We calculated the defect formation energy and maximum shift of a host atom of 11 point defects in crystals that contain tin with PBEsol, using the unnamed plane-wave code. The results are summarized in the table.

```
crystal      crystal structure                                             defect  defect formation energy (eV)  max. shift of a host atom (Å)
La5Sn3                P6_3/mcm                   H interstitial, cell of 33 atoms                          -1.1                            0.0
Si3Ge5Sn2                 Imm2  Ge-on-Si antisite (site 1 of 2), cell of 30 atoms                           0.0                            0.0
Cu6SnO8                  Fm-3m                  Cu interstitial, cell of 31 atoms                           2.0                            0.1
Si4Ge3Sn4C5                 Pm  Ge-on-Si antisite (site 2 of 4), cell of 32 atoms                           0.7                            0.1
LaSn3               Cu3Au type                       La vacancy, cell of 31 atoms                           2.7                            0.1
Si3Ge4Sn                 I-42m                  Ge interstitial, cell of 33 atoms                           3.1                            0.2
BeSnAsP                     Cc                       As vacancy, cell of 31 atoms                           1.9                            0.4
AgPd2Sn                 P4/mmm                  Pd interstitial, cell of 33 atoms                           2.9                            0.5
Sn3N4                     P31c         Sn vacancy (site 1 of 2), cell of 27 atoms                           9.1                            0.5
Sn4TeSe2S5                  Cm          S vacancy (site 4 of 4), cell of 23 atoms                           1.4                            0.6
TiSnS4                    Imma                       Sn vacancy, cell of 35 atoms                           3.7                            1.0
```

As a rule, the defect formation energy is higher where the maximum shift of a host atom is larger, though the trend is not strict. The trend does not hold for the S vacancy in Sn4TeSe2S5 and the Ge interstitial in Si3Ge4Sn. Although the S vacancy in Sn4TeSe2S5 has a larger maximum shift of a host atom (0.6 Å versus 0.2 Å), its defect formation energy is lower, at 1.4 eV compared with 3.1 eV. Of the crystals listed, 3 contain germanium. Their mean maximum shift of a host atom is 0.1 Å, compared with 0.4 Å for the others.